The volumes per atom of 9 crystals of space group C2 were computed with PBEsol+D3 in SIESTA 5.4.2. The table collects the results. The column for mean atomic mass is derived from the formula alone.

```
crystal        volume per atom (Å³)  mean atomic mass (u)
K2Ag2SiGeO6                   14.07                    41
Li6HS2I                       17.21                    23
Zn4Ge2SnPbAs8                 23.75                    83
GaAg2BTe2Se2                  23.77                    89
Zn2GePbAs4                    24.03                    89
AlIn4SbAs2P2                  26.85                    82
GeSnTe2S2                     29.43                    85
Al3InHg2Te8                   31.65                   116
AlIn3Hg2Te8                   32.89                   128
```

AlIn3Hg2Te8 has the largest volume per atom, at 32.89 Å³, and K2Ag2SiGeO6 the smallest, at 14.07 Å³. The volume per atom tends to be larger in crystals whose mean atomic mass is higher.

An exception is GaAg2BTe2Se2. Its mean atomic mass is higher than that of AlIn4SbAs2P2 (89 u against 82 u), but its volume per atom is smaller: 23.77 Å³ against 26.85 Å³. The mean volume per atom is 30.46 Å³ over the 3 crystals that contain indium and 22.04 Å³ over the remaining ones.